For 14 germanium vacancies, defect formation energy and density of states near the Fermi level were calculated with PBEsol using SIESTA and are tabulated below.

```
crystal,crystal structure,defect,defect formation energy (eV),DOS within 0.4 eV of the Fermi level (states/eV per atom)
Zr2V2SiGe,P4mm,"Ge vacancy, cell of 23 atoms",4.32,0.714
Si2GeC,P3m1,"Ge vacancy, +2% biaxial strain in the (0001) plane, cell of 35 atoms",2.89,0.209
MoSiGe,I4mm,"Ge vacancy, cell of 26 atoms",2.76,0.393
CoNi3Si3Ge,Pm,"Ge vacancy, cell of 31 atoms",2.43,0.387
Ge,diamond,"Ge vacancy, cell of 31 atoms",2.33,0.226
Ge7C,P3m1,"Ge vacancy (site 7 of 7), cell of 31 atoms",2.06,0.233
Ge5Sn,P2/m,"Ge vacancy (site 1 of 5), cell of 23 atoms",1.61,0.235
WGe2,I4/mmm,"Ge vacancy, cell of 26 atoms",1.52,0.369
WSiGe,Cmmm,"Ge vacancy, cell of 35 atoms",1.44,0.284
Ge11Sn5,Pmm2,"Ge vacancy (site 4 of 7), cell of 31 atoms",1.26,0.207
Si2Ge3C,Cm,"Ge vacancy (site 2 of 6), cell of 35 atoms",1.15,0.149
Si3Ge2SnC2,R3m,"Ge vacancy (3-fold site), cell of 31 atoms",0.94,0.198
Si4Ge3C,Amm2,"Ge vacancy (site 2 of 2), cell of 31 atoms",0.43,0.195
Si3GeC2,P3m1,"Ge vacancy, cell of 23 atoms",-1.26,0.208
```

In most cases a crystal with a higher density of states near the Fermi level also has a higher defect formation energy. Compared with the Ge vacancy in Si2GeC, the Ge vacancy in WGe2 has the higher density of states near the Fermi level (0.369 states/eV per atom against 0.209 states/eV per atom), yet its defect formation energy of 1.52 eV is lower than the 2.89 eV of the Ge vacancy in Si2GeC. Another exception: the Ge vacancy in WSiGe exceeds the Ge vacancy in Ge in density of states near the Fermi level (0.284 states/eV per atom against 0.226 states/eV per atom), while its defect formation energy of 1.44 eV is lower than the 2.33 eV of the Ge vacancy in Ge. The density of states near the Fermi level is highest for the Ge vacancy in Zr2V2SiGe (0.714 states/eV per atom) and lowest for the Ge vacancy in Si2Ge3C (0.149 states/eV per atom).